Below are lattice thermal conductivity at 300 K, volume per atom, band gap and minimum optical phonon frequency of 6 crystals of space group Pmm2 that contain antimony. All values come from r2SCAN calculations run in the unnamed code.

```
crystal	lattice thermal conductivity at 300 K (W/(m K))	volume per atom (Å³)	band gap (eV)	min. optical phonon at Γ (cm⁻¹)
In6Sb5P	9.6	33.5	0.000	34
GaIn5SbP5	13.9	26.2	0.457	36
Ga2In2Sb3As	11.8	30.3	0.000	41
Ga6Sb5P	17.7	27.2	0.298	47
Al3InSb4	20.4	30.8	1.238	49
Al6Sb5P	28.7	27.8	0.986	53
```

Going down the group in Al6Sb5P 0.986 eV, Ga6Sb5P 0.298 eV, In6Sb5P 0.000 eV, the band gap goes down at each step. As a rule, though not without exceptions, a crystal with a higher lattice thermal conductivity at 300 K also has a larger band gap.

Not every pair follows this. For Ga6Sb5P the lattice thermal conductivity at 300 K is 17.7 W/(m K), for GaIn5SbP5 it is 13.9 W/(m K), yet the band gap of Ga6Sb5P, at 0.298 eV, is smaller than the 0.457 eV of GaIn5SbP5. Mean band gap: 0.252 eV for the 3 crystals that contain gallium, 0.741 eV for the rest.